Selected crystals of two elements and their calculated degree of spin polarisation near the Fermi level, density of states near the Fermi level and net spin moment per atom

Calculations with PBEsol in VASP provided the degree of spin polarisation near the Fermi level, density of states near the Fermi level and net spin moment per atom of the 7 crystals of two elements collected in the following table. Structural relaxation preceded these calculations and was performed with LDA. The mean atomic mass requires no calculation of the crystal, since it is fixed by the chemical formula.

| crystal | degree of spin polarisation (%) | mean atomic mass (u) | DOS within 0.2 eV of the Fermi level (states/eV per atom) | net moment per atom (μB) |
|---|---|---|---|---|
| FeNi (R-3m) | 31.8 | 57 | 1.0 | 1.5 |
| Ni6Pt (C2/m) | 73.9 | 78 | 1.6 | 0.6 |
| Co2B (I4/mcm) | 48.4 | 43 | 1.1 | 0.6 |
| NiAu (P6/mmm) | 57.1 | 128 | 1.0 | 0.2 |
| Co2Pd (CdI2 type) | 59.2 | 75 | 0.8 | 1.2 |
| Cu2Cl3 (R-3c) | 55.6 | 47 | 0.8 | 0.2 |
| NiPd (R-3m) | 75.3 | 83 | 1.5 | 0.5 |

In general, the degree of spin polarisation near the Fermi level tends to be higher where the mean atomic mass is higher. NiAu and Ni6Pt do not follow the tendency. The mean atomic mass is 128 u for NiAu and 78 u for Ni6Pt, so higher for NiAu, while the degree of spin polarisation near the Fermi level of NiAu (57.1 %) is lower than that of Ni6Pt (73.9 %).